Single layers: calculated electron affinity and band gap

Here we have 14 single layers, and for each of them the electron affinity and band gap as calculated with HSE06+D3(BJ). The calculations were run in VASP. The crystal structures were relaxed beforehand with PBEsol.

| crystal | electron affinity (eV) | band gap (eV) |
|---|---|---|
| BiPN2F2 | 2.323 | 3.713 |
| BiAsN2F2 | 3.189 | 3.504 |
| BiSbN2F2 | 4.247 | 2.877 |
| Al2SeS | 3.803 | 2.826 |
| Al3GaTe2SeS | 3.542 | 2.513 |
| Al4Te2SeS | 3.619 | 2.469 |
| SrBi2Se4 | 4.746 | 1.841 |
| Bi2Se3 | 4.886 | 1.488 |
| CdBi2Se4 | 4.721 | 1.412 |
| PbBi2Se4 | 4.888 | 1.315 |
| Bi3SbTe6 | 4.220 | 1.300 |
| Bi2Sb4Se9 | 4.737 | 1.074 |
| Sb2Se3 | 4.718 | 1.027 |
| BiSb5Se9 | 4.735 | 1.018 |

Of all the crystals listed, PbBi2Se4 has the largest electron affinity (4.888 eV) and BiPN2F2 the smallest (2.323 eV). On the whole, crystals with a larger electron affinity have a smaller band gap, though there are exceptions. Bi2Se3 does not fit this tendency: its electron affinity is larger than that of Sb2Se3 (4.886 eV against 4.718 eV), yet its band gap is larger (1.488 eV against 1.027 eV). We see the same kind of departure with SrBi2Se4 and Bi3SbTe6. Here the electron affinity is larger for SrBi2Se4 (4.746 eV) than for Bi3SbTe6 (4.220 eV), and still the band gap of SrBi2Se4 is larger, at 1.841 eV as opposed to 1.300 eV for Bi3SbTe6. Grouping by whether they contain fluorine, we find a mean electron affinity of 3.253 eV for the 3 that do and 4.420 eV for those that do not.